The distance to the site's neighbours and maximum atomic spin moment listed here for 8 point defects in crystals that contain nitrogen are calculated values. We obtained them with PBEsol in VASP 6.6.1.

\begin{tabular}{lrrrr}
\hline
crystal & crystal structure & defect & mean distance to neighbours (Å) & max. spin moment of an atom (μB) \\
\hline
Ge3Sn3N8 & R-3m & In-doped, cell of 28 atoms & 2.10 & 0.1 \\
Si3N4 & Fd-3m & 3.12\% C & 1.89 & 0.2 \\
AlN & wurtzite & 5.56\% C & 1.96 & 0.3 \\
Li3BN2 & I4\_1/amd & C-doped, cell of 24 atoms & 1.45 & 0.3 \\
Si2SnN4 & Pm & Sb-doped, cell of 28 atoms & 2.04 & 0.3 \\
BeSiN2 & I-42d & C-doped, cell of 32 atoms & 1.82 & 0.3 \\
Sn3N4 & P6\_3/m & 6.25\% C & 2.10 & 0.4 \\
TiPN3 & Amm2 & V-doped, cell of 30 atoms & 1.93 & 0.6 \\
\hline
\end{tabular}

Within this set, there is no clear link between maximum atomic spin moment and distance to the site's neighbours.